Computed mean nearest-neighbour distance, formation energy, density and shear modulus of crystals that contain silicon

This table collects calculated values of mean nearest-neighbour distance, formation energy, density and shear modulus for 8 crystals that contain silicon. The calculations used SevenNet-l3i5 as implemented in SevenNet 0.13.0.

```
crystal            mean nearest-neighbour distance (Å)  formation energy (eV/atom)  density (g/cm³)  shear modulus (GPa)
CoPt2W2Si4 (P3m1)                                2.427                      −0.139           10.802                   25
WMo2Si2Ge4 (C2/m)                                2.666                      −0.190            8.959                   80
MgMn2Ni4Si (R-3m)                                2.424                      −0.294            6.784                   32
CoRuSi4 (R-3m)                                   2.307                      −0.430            5.415                   21
Hf2V2Si3Ge (Pm)                                  2.502                      −0.496            8.118                   58
HfVNiSi2 (I-4m2)                                 2.451                      −0.596            7.884                   53
Hf2Nb2Si3Ge (Pm)                                 2.539                      −0.664            8.753                   66
ZrPtSi (Pnma)                                    2.590                      −1.166           10.461                   59
```

The shear modulus is highest for WMo2Si2Ge4 (80 GPa). It is lowest for CoRuSi4 (21 GPa). As a rule, a larger mean nearest-neighbour distance goes with a higher shear modulus, though the rule need not hold for every pair. Compare CoPt2W2Si4 with MgMn2Ni4Si. The mean nearest-neighbour distance is 2.427 Å for CoPt2W2Si4 and 2.424 Å for MgMn2Ni4Si. The shear modulus, however, is 25 GPa for CoPt2W2Si4 and 32 GPa for MgMn2Ni4Si, so it is lower for CoPt2W2Si4. The 3 crystals that contain germanium have a mean shear modulus of 68 GPa. The others average 38 GPa.